Maximum gap near the Fermi level and maximum atomic spin moment of point defects in crystals that contain phosphorus

For 8 point defects in crystals that contain phosphorus I calculated the maximum gap near the Fermi level and maximum atomic spin moment with WC, running the calculations in GPAW 26.7.0. The table lists the results. The structures used here had already been relaxed with PBEsol.

```
crystal      crystal structure                                               defect  max. gap near the Fermi level (eV)  max. spin moment of an atom (μB)
Li3PSe2S2                   C2           Li vacancy (site 1 of 2), cell of 31 atoms                                1.77                              0.16
Al4GaP5                     Cm            P vacancy (site 2 of 5), cell of 29 atoms                                1.01                              0.11
Cd2AsPSe6                    –    Cd vacancy (site 2 of 2), sheet, cell of 29 atoms                                1.18                              0.00
SnPS3                        –                                        25% Tl, sheet                                1.41                              0.14
Ga2AsP                     R3m     Ga-on-P antisite (site 1 of 2), cell of 32 atoms                                0.32                              0.00
GaAlP2                     R3m  P vacancy (next to 3 Al and 1 Ga), cell of 27 atoms                                1.10                              0.14
Al3Ga3As4P2               P3m1                           Ti-doped, cell of 36 atoms                                0.29                              0.60
AlPO4                      I-4                           Ge-doped, cell of 30 atoms                                5.62                              0.11
```

In this table I see no clear relation between the maximum atomic spin moment and the maximum gap near the Fermi level.